Here we summarize PBEsol calculations in the unnamed code of the Debye temperature and bulk modulus for 11 crystals that contain aluminium.

\begin{tabular}{lrrr}
\hline
crystal & structure & elastic Debye temperature (K) & bulk modulus (GPa) \\
\hline
ThAl8Pd4 & I4/mmm & 431 & 135.4 \\
TaAlMoC & P-6m2 & 509 & 202.1 \\
Al2O3 & R-3 & 935 & 197.4 \\
BaCaAlRuO6 & F-43m & 612 & 175.8 \\
TiNbAl6 & P4/mmm & 663 & 122.2 \\
Al2NiS4 & C2/m & 462 & 91.0 \\
Al3GaInSb5 & R3m & 254 & 50.7 \\
Al4GaN5 & R-3m & 1050 & 257.4 \\
AlGaP2Se8 & C2 & 200 & 22.2 \\
AlB3As2P2 & Fmm2 & 666 & 126.5 \\
YAl4N5 & I4/mmm & 903 & 210.8 \\
\hline
\end{tabular}

If you sort the crystals by Debye temperature, the bulk modulus mostly increases along with it, though a few crystals break the pattern. The trend does not hold for AlB3As2P2 and TaAlMoC. With 666 K against 509 K, AlB3As2P2 has the higher Debye temperature, and still its bulk modulus, at 126.5 GPa, is lower than that of TaAlMoC, at 202.1 GPa. The Debye temperature spans from 200 K for AlGaP2Se8 to 1050 K for Al4GaN5.